Calculated ionisation energy, band gap and electron affinity of films with (10-10) faces

Table 1 gives calculated values of ionisation energy, band gap and electron affinity for 19 films with (10-10) faces. The calculations used HSE06 and were run in VASP. The crystal structures were relaxed beforehand with PBE.

| crystal | crystal structure | film | ionisation energy (eV) | band gap (eV) | electron affinity (eV) |
|---|---|---|---|---|---|
| HfSiO4(10-10) | P6_3mc | 5.1 Å | 8.8 | 6.07 | 2.7 |
| ScAl3O6(10-10) | P-3m1 | 5.4 Å | 7.6 | 4.63 | 2.9 |
| ZnO(10-10) | wurtzite | 11.4 Å | 6.9 | 2.45 | 4.5 |
| BN(10-10) | wurtzite | 6.6 Å | 6.6 | 5.45 | 1.1 |
| AlN(10-10) | wurtzite | 5.4 Å | 6.5 | 3.70 | 2.8 |
| CdS(10-10) | P6_3mc | 7.3 Å | 6.4 | 2.35 | 4.1 |
| Si5SnC6(10-10) | P31m | 14.3 Å | 6.4 | 2.60 | 3.8 |
| AlP(10-10) | wurtzite | 13.5 Å | 6.2 | 2.49 | 3.7 |
| HgS(10-10) | wurtzite | 14.7 Å | 6.1 | 1.03 | 5.1 |
| MgTe(10-10) | – | 7 Å, Te at the surface | 6.1 | 2.19 | 3.9 |
| Si(10-10) | R-3 | 3.4 Å, H-capped | 6.0 | 3.57 | 2.4 |
| Mg2TeS(10-10) | – | 7 Å, S at the surface | 5.9 | 2.20 | 3.7 |
| InN(10-10) | wurtzite | 6.2 Å | 5.8 | 1.34 | 4.4 |
| SiC(10-10) | P6_3mc | 8.0 Å, H-capped | 5.7 | 3.77 | 1.9 |
| InSb(10-10) | wurtzite | 4.0 Å | 5.2 | 1.72 | 3.5 |
| InAs(10-10) | wurtzite | 15.1 Å | 5.2 | 0.92 | 4.3 |
| GaSb(10-10) | wurtzite | 15.2 Å | 4.8 | 1.04 | 3.8 |
| B6As2PN3(10-10) | P31m | 13.4 Å | 4.5 | 0.97 | 3.6 |
| NaS(10-10) | P-62m | 17.7 Å | 4.4 | 1.50 | 2.9 |

At 6.07 eV, the band gap of HfSiO4(10-10) is the largest in the set. At 0.92 eV, that of InAs(10-10) is the smallest. In most cases, a larger band gap goes with a higher ionisation energy.

The trend does not hold for SiC(10-10) relative to CdS(10-10). The band gap is larger for SiC(10-10) (3.77 eV) than for CdS(10-10) (2.35 eV). The ionisation energy of SiC(10-10) (5.7 eV) is nonetheless lower than that of CdS(10-10) (6.4 eV). A mean band gap of 4.38 eV is found for the 3 crystals that contain oxygen. The other crystals give a mean of 2.30 eV.